**Computed refractive index, volume per atom and birefringence of crystals of space group P321**

For 7 crystals of space group P321, the table gives the refractive index, volume per atom and birefringence that VASP yields at the PBEsol level.

\begin{tabular}{lrrr}
\hline
crystal & long-wavelength refractive index & volume per atom (Å³) & birefringence, extraordinary less ordinary index \\
\hline
CaH12Br2O6 & 1.7 & 10.4 & -0.0516 \\
TiGeO4 & 1.7 & 19.4 & 0.0130 \\
SnSiO4 & 1.6 & 19.5 & -0.0454 \\
HfTiO4 & 1.7 & 25.9 & -0.0039 \\
K3Sb2Cl9 & 1.8 & 32.0 & 0.0024 \\
Cs3Sb2Cl9 & 1.9 & 32.5 & -0.0214 \\
Cs3Bi2Cl9 & 1.9 & 33.6 & 0.0011 \\
\hline
\end{tabular}

A higher refractive index tends to go with a larger volume per atom in this set. CaH12Br2O6 and SnSiO4 run against this tendency: CaH12Br2O6 has the higher refractive index of the two (1.7 against 1.6), yet its volume per atom, 10.4 Å³, is smaller than that of SnSiO4, 19.5 Å³. The volume per atom ranges from 10.4 Å³ for CaH12Br2O6 to 33.6 Å³ for Cs3Bi2Cl9.